## Crystals that contain lithium: effective electron mass and band gap

For 8 crystals that contain lithium, the effective electron mass and band gap were calculated with PBEsol+D3, using SIESTA, and are given below. The crystal structures had been relaxed with PBEsol before these calculations. Unlike the other columns, the mean atomic mass followed directly from the chemical formula.

| crystal | electron mass (mₑ) | band gap (eV) | mean atomic mass (u) |
|---|---|---|---|
| NaLiAs2Se4 (Cm) | 0.1 | 0.53 | 61.96 |
| Sr6Li2SbAsO12 (R-3) | 0.4 | 2.99 | 42.19 |
| Sr3LiAsO6 (R-3c) | 0.4 | 2.85 | 40.07 |
| LiH2IO (Cmcm) | 0.3 | 3.80 | 30.37 |
| LiH2BrO (Cmcm) | 0.4 | 4.57 | 20.97 |
| LiPN2 (I-42d) | 0.4 | 3.57 | 16.48 |
| Li6MgF8 (Fm-3m) | 0.7 | 8.35 | 14.53 |
| LiH2ClO (Cmcm) | 0.5 | 5.57 | 12.08 |

Where the band gap was larger, the mean atomic mass was usually lower. Sr6Li2SbAsO12 and Sr3LiAsO6 went against this. With a band gap of 2.99 eV, Sr6Li2SbAsO12 exceeded Sr3LiAsO6, at 2.85 eV, yet the mean atomic mass of Sr6Li2SbAsO12 was 42.19 u and thus higher than the 40.07 u of Sr3LiAsO6. The series LiH2ClO 5.57 eV, LiH2BrO 4.57 eV, LiH2IO 3.80 eV differed in one element only, taken from successive rows of one group. Each step down gave a lower band gap.

Not all of the crystals here are known to be makeable. Calculations of this kind did not decide this, and some exist only on paper.